Crystals of space group Cm and their calculated band gaps

The following table gives calculated values of band gaps for 8 crystals of space group Cm. The calculations were carried out in SIESTA at the PW91 level. As a preliminary step, the crystal structures had been relaxed with PBEsol, and these structures were then used unchanged. The column giving the mean atomic mass is determined by the formula of each crystal rather than by the calculations.

| crystal | band gap (eV) | mean atomic mass (u) |
|---|---|---|
| Si3PbC4 | 1.5 | 42.4 |
| Al5Ni2Cu3 | 0.0 | 44.3 |
| Al4BSb2As3 | 0.0 | 58.7 |
| Si3SnC4 | 2.0 | 31.4 |
| Si3GeC4 | 2.3 | 25.6 |
| Zr2SiC3 | 0.0 | 41.1 |
| Si21GeSn2 | 0.3 | 37.5 |
| MnZnS2 | 1.3 | 46.1 |

- The series Si3GeC4 2.3 eV, Si3SnC4 2.0 eV, Si3PbC4 1.5 eV differs only in one element, which moves down a group of the periodic table, and the band gap drops with every step.
- Crystals with a larger band gap tend to have a lower mean atomic mass, although the trend is not strict.
- Not all crystals follow the trend, as MnZnS2 and Zr2SiC3 show. The band gap is larger for MnZnS2 (1.3 eV versus 0.0 eV), but the mean atomic mass of MnZnS2, 46.1 u, is higher than that of Zr2SiC3, 41.1 u.
- The same kind of deviation also occurs for Si3PbC4 relative to Si21GeSn2, where a larger band gap (1.5 eV versus 0.3 eV) is accompanied by a mean atomic mass that is higher (42.4 u versus 37.5 u).